Here we compare 12 crystals of space group P4/mmm that contain ruthenium in terms of their density, density of states near the Fermi level and volume per atom. The values were computed with WC, using GPAW. Unlike the other columns, the mean atomic mass is not calculated but read off from the formula.

```
crystal   density (g/cm³)  DOS within 0.2 eV of the Fermi level (states/eV per atom)  volume per atom (Å³)  mean atomic mass (u)
Al2Ru               5.152                                                       0.37                 16.66                    52
Al3CuRu2            7.246                                                       0.38                 13.24                    58
Al3AuRu2            9.439                                                       0.24                 14.08                    80
Al3PtRu2            9.741                                                       0.48                 13.59                    80
TiRu2Mo            10.017                                                       0.76                 14.34                    86
NbCo2Ru            10.286                                                       1.03                 12.59                    78
Co2RuMo            10.753                                                       0.86                 12.16                    79
NiRu               11.047                                                       1.38                 12.01                    80
AgRu               11.499                                                       1.40                 15.09                   104
TiTaRu2            12.031                                                       0.79                 14.87                   108
TaCo2Ru            13.117                                                       1.03                 12.66                   100
RuW                16.167                                                       0.97                 14.63                   142
```

- In this set, no crystal exceeds AgRu in density of states near the Fermi level (1.40 states/eV per atom), and none falls below Al3AuRu2 (0.24 states/eV per atom).
- The density of states near the Fermi level and the density broadly go together: where the density of states near the Fermi level is higher, the density is usually higher as well.
- A counterexample is provided by NbCo2Ru and TiTaRu2. With a density of states near the Fermi level of 1.03 states/eV per atom, NbCo2Ru lies above TiTaRu2 at 0.79 states/eV per atom, but its density, at 10.286 g/cm³, is lower than the 12.031 g/cm³ found for TiTaRu2.
- A useful split is between the 4 crystals that contain aluminium and the others. The mean density of states near the Fermi level is 0.37 states/eV per atom for the former and 1.03 states/eV per atom for the latter.